## Ionisation energy, electron affinity, minimum direct gap and surface energy relative to the bulk and H2 for films that contain silicon

The data cover 10 films that contain silicon. Their ionisation energy, electron affinity, minimum direct gap and surface energy relative to the bulk and H2 were computed in GPAW 26.7.0 at the r2SCAN level.

| crystal | crystal structure | film | ionisation energy (eV) | electron affinity (eV) | minimum direct gap (eV) | surface energy against bulk and H2 (J/m²) |
|---|---|---|---|---|---|---|
| Si3Sn(100) | P2/m | 11.4 Å, H-capped | 4.6 | 3.8 | 0.820 | 0.25 |
| SiGe3(100) | C2/m | 19.5 Å, H-capped | 4.5 | 3.6 | 0.899 | 0.32 |
| SiGe5(010) | Imm2 | 18.2 Å, H-capped | 4.4 | 3.6 | 1.082 | 0.36 |
| SiSn(001) | Pmma | 6.1 Å, H-capped | 5.2 | 3.9 | 1.261 | 0.89 |
| Si5Sn(11-20) | P3m1 | 7.9 Å, H-capped | 4.8 | 3.4 | 1.406 | 0.08 |
| SiGe2Sn(110) | I-42d | 8.4 Å, H-capped | 4.7 | 3.3 | 1.407 | 0.35 |
| SiGe2(100) | Imma | 7.9 Å, H-capped | 4.6 | 3.2 | 1.452 | 0.28 |
| Si5Ge(100) | Imm2 | 3.9 Å, H-capped | 5.2 | 2.9 | 2.346 | 0.17 |
| SiGe(11-20) | wurtzite | 7.9 Å, H-capped | 4.9 | 3.0 | 2.448 | 0.25 |
| SiC(10-10) | wurtzite | 5.4 Å, H-capped | 5.2 | 1.4 | 4.021 | -0.01 |

The largest minimum direct gap in the table belongs to SiC(10-10), at 4.021 eV. The smallest belongs to Si3Sn(100), at 0.820 eV. Crystals with a larger electron affinity mostly have a smaller minimum direct gap. This is a tendency, and exceptions occur. SiSn(001) and SiGe3(100) go against this tendency. SiSn(001) has the larger electron affinity of the two (3.9 eV against 3.6 eV). Yet its minimum direct gap is larger (1.261 eV against 0.899 eV).